Here we look at 10 point defects in crystals that contain silicon. For each of them the table gives the outward shift of the neighbours and maximum shift of a host atom, calculated with Tersoff in LAMMPS.

```
crystal  crystal structure                                                                         defect  mean outward shift of neighbours (Å)  max. shift of a host atom (Å)
Si4Ge                 C2/m                              Ge-on-Si antisite (site 1 of 4), cell of 30 atoms                                   0.0                          0.035
Si7Ge                   R3                                     Si vacancy (site 3 of 3), cell of 31 atoms                                  -0.4                          1.109
SiGe3                   Cm                              Si-on-Ge antisite (site 8 of 9), cell of 36 atoms                                   0.0                          0.032
SiC               wurtzite  Si-on-C antisite, −0.75% biaxial strain in the (0001) plane, cell of 36 atoms                                   0.1                          0.177
Si2Ge                   Cm                              Ge-on-Si antisite (site 2 of 8), cell of 24 atoms                                   0.0                          0.038
Si3Ge4                 R3m                              Ge-on-Si antisite (site 6 of 6), cell of 42 atoms                                   0.0                          0.034
Si9Ge                  R3m                                     Si vacancy (site 7 of 9), cell of 39 atoms                                  -0.6                          2.526
SiO2                    C2                                      O vacancy (site 2 of 5), cell of 35 atoms                                  -0.3                          0.308
Si7Ge5                P3m1                              Ge-on-Si antisite (site 4 of 7), cell of 48 atoms                                   0.0                          0.036
Si3Ge               Pmn2_1                                                   Ge vacancy, cell of 31 atoms                                  -0.1                          0.587
```

There is a tendency in the table for the outward shift of the neighbours to be smaller where the maximum shift of a host atom is larger. The Si-on-C antisite in SiC and the Ge-on-Si antisite in Si4Ge are one example that goes against this tendency. The Si-on-C antisite in SiC has the larger maximum shift of a host atom (0.177 Å against 0.035 Å), but its outward shift of the neighbours is larger: 0.1 Å against 0.0 Å.